**Results for crystals of four elements: mean nearest-neighbour distance and density of states near the Fermi level**

The table lists mean nearest-neighbour distance and density of states near the Fermi level for 6 crystals of four elements, all calculated with LAK in VASP.

| crystal | mean nearest-neighbour distance (Å) | DOS within 0.2 eV of the Fermi level (states/eV per atom) |
|---|---|---|
| ZrHf2TiN4 (P2/m) | 2.24 | 0.38 |
| Ni2Ir2SiGe (P4mm) | 2.38 | 0.92 |
| Zr2Ni2Si3Ge (Pm) | 2.47 | 0.52 |
| CoPdSiGe (P4mm) | 2.40 | 0.53 |
| TaNbCN (R3m) | 2.20 | 0.27 |
| AlGaAsN (P3m1) | 2.11 | 0.07 |

At the top of the range in density of states near the Fermi level stood Ni2Ir2SiGe with 0.92 states/eV per atom, and at the bottom AlGaAsN with 0.07 states/eV per atom. Where the mean nearest-neighbour distance was larger, the density of states near the Fermi level was mostly higher too. The comparison of Zr2Ni2Si3Ge with Ni2Ir2SiGe ran the other way. With 2.47 Å against 2.38 Å, Zr2Ni2Si3Ge had the larger mean nearest-neighbour distance, yet its density of states near the Fermi level of 0.52 states/eV per atom was lower than the 0.92 states/eV per atom of Ni2Ir2SiGe.